**Elastic constant C11 and Young's modulus in a set of crystals that contain cadmium**

Here are 13 crystals that contain cadmium. The columns show elastic constant C11 and Young's modulus. These are calculated values. The method is SevenNet-l3i5+D3(BJ), and the program is SevenNet.

```json
[
  {"crystal": "MgHf2CdO6 (R3)", "C11 (GPa)": 274, "Young's modulus (GPa)": 151.12},
  {"crystal": "MgCdSn2O6 (R3)", "C11 (GPa)": 262, "Young's modulus (GPa)": 153.28},
  {"crystal": "Mg2CdHg2S5 (I-4m2)", "C11 (GPa)": 80, "Young's modulus (GPa)": 38.14},
  {"crystal": "Cd3Hg4Se3S4 (R3m)", "C11 (GPa)": 74, "Young's modulus (GPa)": 33.79},
  {"crystal": "Cd3Hg3Se5S (P3m1)", "C11 (GPa)": 66, "Young's modulus (GPa)": 30.97},
  {"crystal": "Zn3Cd2Te5 (R3m)", "C11 (GPa)": 63, "Young's modulus (GPa)": 39.23},
  {"crystal": "BeCd3Te2Se2 (P3m1)", "C11 (GPa)": 62, "Young's modulus (GPa)": 35.55},
  {"crystal": "CdHgTeSe (R3m)", "C11 (GPa)": 60, "Young's modulus (GPa)": 27.86},
  {"crystal": "MgCdSe2 (I-42d)", "C11 (GPa)": 59, "Young's modulus (GPa)": 39.86},
  {"crystal": "MgZn2Cd3Te6 (P3m1)", "C11 (GPa)": 56, "Young's modulus (GPa)": 33.18},
  {"crystal": "Cd3Br4F2 (I4/mmm)", "C11 (GPa)": 43, "Young's modulus (GPa)": 26.10},
  {"crystal": "CdGeCl6 (R3)", "C11 (GPa)": 36, "Young's modulus (GPa)": 17.55},
  {"crystal": "Cs3CdCl5 (I4/mcm)", "C11 (GPa)": 19, "Young's modulus (GPa)": 16.96}
]
```

The elastic constant C11 tends to follow the Young's modulus. Crystals whose Young's modulus is higher mostly have an elastic constant C11 that is higher. An exception is MgCdSe2 compared with Cd3Hg4Se3S4. Its Young's modulus is higher: 39.86 GPa versus 33.79 GPa. Its elastic constant C11 is lower: 59 GPa versus 74 GPa. Split the table into two groups. The 5 crystals that contain magnesium have a mean Young's modulus of 83.12 GPa. The rest average 28.50 GPa. MgCdSn2O6 has the highest Young's modulus in the table, at 153.28 GPa. Cs3CdCl5 has the lowest, at 16.96 GPa.